Calculated density of states near the Fermi level, degree of spin polarisation near the Fermi level and net spin moment per atom of crystals of space group P4/mmm that contain oxygen

For 6 crystals of space group P4/mmm that contain oxygen, the density of states near the Fermi level, degree of spin polarisation near the Fermi level and net spin moment per atom were calculated with revPBE in Quantum ESPRESSO, and the results are collected in the table. The geometries come from an earlier relaxation with PBE.

```
crystal    DOS within 0.2 eV of the Fermi level (states/eV per atom)  degree of spin polarisation (%)  net moment per atom (μB)
Ba2TaRuO6                                                      0.292                               38                      0.10
Ba2TaCoO6                                                      0.277                               58                      0.32
NbFePb2O6                                                      0.240                               49                      0.42
Ba2TaFeO6                                                      0.222                               62                      0.43
CaFeO2                                                         0.449                               64                      0.77
FePbO2                                                         0.551                               73                      0.79
```

Of the crystals in the table, FePbO2 has the largest net spin moment per atom at 0.79 μB, and Ba2TaRuO6 has the smallest, at 0.10 μB. On the whole, the degree of spin polarisation near the Fermi level and the net spin moment per atom rise together: where the degree of spin polarisation near the Fermi level is higher, the net spin moment per atom is mostly larger too. The trend does not hold everywhere. Compared with NbFePb2O6, Ba2TaCoO6 has a higher degree of spin polarisation near the Fermi level (58 % against 49 %), but its net spin moment per atom is smaller (0.32 μB against 0.42 μB). The 3 crystals that contain tantalum have a mean net spin moment per atom of 0.28 μB, compared with 0.66 μB for the others. Whether every one of these crystals can actually be made is not something these calculations reveal. Some are known only on paper.